Here we compare 9 films with (0001) faces by their surface energy, mean nearest-neighbour distance, work function and density of states near the Fermi level. All values come from calculations with LDA in CP2K.

```
crystal,crystal structure,film,surface energy (J/m²),mean nearest-neighbour distance (Å),work function (eV),DOS within 0.2 eV of the Fermi level (states/eV per atom)
VSi2(0001),P6_222,4.2 Å,2.5,2.4139,4.7,0.76
Zr(0001),hcp,10.2 Å,1.9,3.0089,4.6,1.53
Sc(0001),hcp,10.2 Å,1.5,3.0664,3.7,2.56
Y(0001),hcp,8.4 Å,1.2,3.3875,3.6,2.06
Ag(0001),P6_3/mmc,11.7 Å,1.2,2.8374,5.0,0.28
Al(0001),P6_3/mmc,16.5 Å,1.0,2.7898,4.2,0.41
Cu2Sn3(0001),P6_3/mmc,18.8 Å,0.8,2.5993,4.5,0.36
In(0001),P6_3/mmc,8.1 Å,0.4,3.2404,4.2,0.49
Sb(0001),R-3m,18.4 Å,0.3,2.9016,4.5,0.11
```

As a rule, the mean nearest-neighbour distance is smaller where the work function is larger. Compare Zr(0001) with Al(0001): the work function is 4.6 eV for Zr(0001) and 4.2 eV for Al(0001), while the mean nearest-neighbour distance is 3.0089 Å and 2.7898 Å. So the crystal with the larger work function here has the larger mean nearest-neighbour distance. Of all entries, Ag(0001) has the largest work function, at 5.0 eV, and Y(0001) the smallest work function, at 3.6 eV.